### Calculated band gaps of crystals that contain germanium

We calculate the band gaps of 15 crystals that contain germanium with HSE06+D3(BJ), using VASP, and collect the results in the table below. Before these calculations, another method, r2SCAN+D3(BJ), relaxed the structures. The column with the mean atomic mass follows from the formula and does not depend on the calculations.

| crystal | band gap (eV) | mean atomic mass (u) |
|---|---|---|
| GeS2 (Ibam) | 3.07 | 45.58 |
| Cu2GeSnO6 (Pmm2) | 0.00 | 41.44 |
| AlGeTe3 (P-31m) | 1.65 | 96.48 |
| GeSeS (Pc) | 2.53 | 61.22 |
| GeSn3Se8 (P-3m1) | 0.94 | 88.38 |
| GeSn3Se4S4 (P1) | 2.43 | 72.74 |
| Si3GeS8 (I-42m) | 2.40 | 34.45 |
| GeSnSe2S2 (P1) | 2.51 | 68.90 |
| GeTeSe (P3m1) | 0.00 | 93.07 |
| GeS2 (P4_2/nmc) | 2.36 | 45.58 |
| GeSeS (P2/m) | 0.58 | 61.22 |
| SiGeS4 (I4_1/a) | 2.26 | 38.16 |
| GeS2 (Pa-3) | 0.00 | 45.58 |
| Ge3SnSe4S4 (P1) | 2.46 | 65.06 |
| GeS2 (P3_121) | 2.96 | 45.58 |

This set of crystals shows no clear link between mean atomic mass and band gap.